**Calculated formation energy, transverse speed of sound, minimum optical phonon frequency and elastic constant C12 of crystals of four elements**

The table lists the formation energy, transverse speed of sound, minimum optical phonon frequency and elastic constant C12 of 9 crystals of four elements, all calculated with r2SCAN in the unnamed plane-wave code.

```
crystal     structure  formation energy (eV/atom)  transverse speed of sound (km/s)  min. optical phonon at Γ (cm⁻¹)  C12 (GPa)
CsLiMoO4        F-43m                     −2.3247                              2.03                           −72.58         31
LaSc2S4I       P4/mmm                     −2.0734                              2.21                            13.76         56
Zr2HfTiN4       I-4m2                     −1.8944                              4.44                           131.45        119
BaSrSbCl       P4/mmm                     −1.8558                              2.11                            28.37         26
HfTi2CN2        P-3m1                     −1.6546                              4.73                           126.36        116
Zn2CdHgS4        P3m1                     −0.7236                              2.07                            28.15         50
AlGa3In2N6       P3m1                     −0.5323                              3.74                            57.49        114
CaCoNiGe2       I-4m2                     −0.4933                              3.04                           123.66         35
Al2GaSbAs2       P3m1                     −0.4132                              3.02                            53.11         37
```

Where the minimum optical phonon frequency was higher, the transverse speed of sound was usually higher too. The tendency did not hold for Zr2HfTiN4 and HfTi2CN2. Zr2HfTiN4 had a minimum optical phonon frequency of 131.45 cm⁻¹ and a transverse speed of sound of 4.44 km/s, while HfTi2CN2 had 126.36 cm⁻¹ and 4.73 km/s, so the higher minimum optical phonon frequency came with the lower transverse speed of sound. The phonon frequencies below included negative values. By convention these represented imaginary frequencies, and they marked the structure as not stable in this form.